Crystals of two elements: calculated c-axis Drude plasma energy and formation energy

Here are the c-axis Drude plasma energy and formation energy I calculated for 16 crystals of two elements, using r2SCAN as implemented in the unnamed code.

| crystal | structure | c-axis Drude plasma energy (eV) | formation energy (eV/atom) |
|---|---|---|---|
| NbS | NiAs type | 6.07 | -1.0943 |
| Zr2Ir | I4/mcm | 3.33 | -0.7393 |
| AlRu | CsCl type | 8.01 | -0.7204 |
| TaPd2 | I4/mmm | 4.19 | -0.4537 |
| Pt2Si3 | P-3m1 | 6.32 | -0.3109 |
| TaAu3 | P4/mmm | 5.18 | -0.0773 |
| TiW2 | CdI2 type | 5.68 | -0.0656 |
| NbRu2 | I4/mmm | 3.75 | -0.0623 |
| AlRu5 | P-62m | 4.32 | -0.0545 |
| In2Cu | I4/mcm | 9.23 | -0.0268 |
| Zr3Mo2 | R-3m | 4.61 | -0.0233 |
| W3Mo2 | R-3m | 7.75 | -0.0046 |
| AgPt5 | P4/mmm | 4.36 | 0.0020 |
| TaAu2 | I4/mmm | 4.41 | 0.0360 |
| Ti2Ta3 | I4/mmm | 5.17 | 0.1118 |
| CoW | P4/mmm | 5.55 | 0.1872 |

Of all the crystals in the table, In2Cu has the highest c-axis Drude plasma energy, at 9.23 eV, while Zr2Ir has the lowest, at 3.33 eV. In this set of crystals, knowing the c-axis Drude plasma energy tells you little about the formation energy.